### Films with (100) faces: electron affinity, band gap and ionisation energy

The table covers 11 films with (100) faces. Each row gives electron affinity, band gap and ionisation energy as calculated with PBE0@PBE, using GPAW 26.7.0. These values use structures that I first relax with r2SCAN.

```
crystal        crystal structure    film  electron affinity (eV)  band gap (eV)  ionisation energy (eV)
KHF2(100)                 I4/mcm  11.2 Å                     0.7            9.8                    10.5
SiO2(100)               P4_12_12   7.6 Å                     1.3            8.3                     9.6
BaClF(100)                P4/nmm   8.7 Å                     0.7            7.0                     7.7
SrBrF(100)                P4/nmm  10.4 Å                     1.1            6.0                     7.1
LaLuO3(100)               P2_1/m  11.9 Å                     1.3            5.6                     7.0
Li2CN2(100)               I4/mmm   7.3 Å                     0.8            5.2                     6.1
BPS4(100)                    I-4  10.6 Å                     2.6            3.9                     6.5
P3N5(100)                   Imm2   5.2 Å                     4.1            3.9                     8.0
InHO2(100)                Pmn2_1   8.3 Å                     4.0            3.8                     7.9
Ag3PS4(100)               Pmn2_1  15.1 Å                     3.3            3.5                     6.7
PbSbS2Br(100)               C2/m   6.8 Å                     4.2            1.9                     6.1
```

- I see a tendency for the electron affinity to be smaller in crystals whose band gap is larger.
- Against this tendency, SiO2(100) has a larger band gap than Li2CN2(100) (8.3 eV against 5.2 eV) and yet a larger electron affinity (1.3 eV against 0.8 eV).
- KHF2(100) has the largest band gap in the table, 9.8 eV, and PbSbS2Br(100) the smallest, 1.9 eV.
- The mean band gap is 3.1 eV among the crystals that contain sulfur (there are 3) and 6.2 eV among the others.